This exercise uses 16 films with (100) faces. Their band gap, ionisation energy and electron affinity come from calculations with LDA in CP2K. The crystal structures were relaxed beforehand with PBEsol.

| crystal | crystal structure | film | band gap (eV) | ionisation energy (eV) | electron affinity (eV) |
|---|---|---|---|---|---|
| NaN3(100) | C2/m | 17.7 Å | 3.964 | 5.76 | 1.796 |
| Na3VO4(100) | I-42m | 10.0 Å | 2.494 | 5.41 | 2.913 |
| ScGaO3(100) | C2/m | 12.5 Å | 3.443 | 6.87 | 3.429 |
| Al3In2As5(100) | Imm2 | 4.1 Å | 1.744 | 5.52 | 3.774 |
| GaAlN2(100) | P-4m2 | 7.9 Å | 1.787 | 5.80 | 4.011 |
| ZrO2(100) | P4_2/mnm | 9.7 Å | 3.845 | 7.92 | 4.070 |
| GaIn2As3(100) | I-4m2 | 8.4 Å | 0.773 | 4.93 | 4.154 |
| Si9C(100) | Imm2 | 3.7 Å | 0.756 | 5.30 | 4.547 |
| InAlN2(100) | Pmn2_1 | 8.2 Å | 1.147 | 5.72 | 4.576 |
| Ag2S(100) | Cmcm | 7.0 Å | 0.644 | 5.30 | 4.652 |
| GaInP2(100) | Pmn2_1 | 6.0 Å | 1.051 | 5.71 | 4.657 |
| AlIn2As3(100) | Imm2 | 6.3 Å | 0.368 | 5.15 | 4.786 |
| Al2GaAs3(100) | I-4m2 | 6.0 Å | 0.238 | 5.30 | 5.058 |
| Ag5Br2Cl3(100) | Immm | 7.8 Å | 0.787 | 5.89 | 5.107 |
| TiO2(100) | P4_2/mnm | 9.2 Å | 2.319 | 7.97 | 5.653 |
| Zn2GaPN4(100) | I-4 | 8.9 Å | 0.716 | 6.52 | 5.803 |

The band gap and the electron affinity mostly move in opposite ways. A crystal with a larger band gap usually has a smaller electron affinity. TiO2(100) has a larger band gap than Si9C(100) (2.319 eV against 0.756 eV). Yet its electron affinity is larger: 5.653 eV against 4.547 eV. Zn2GaPN4(100) has the largest electron affinity in the table, 5.803 eV. The smallest electron affinity belongs to NaN3(100), with 1.796 eV.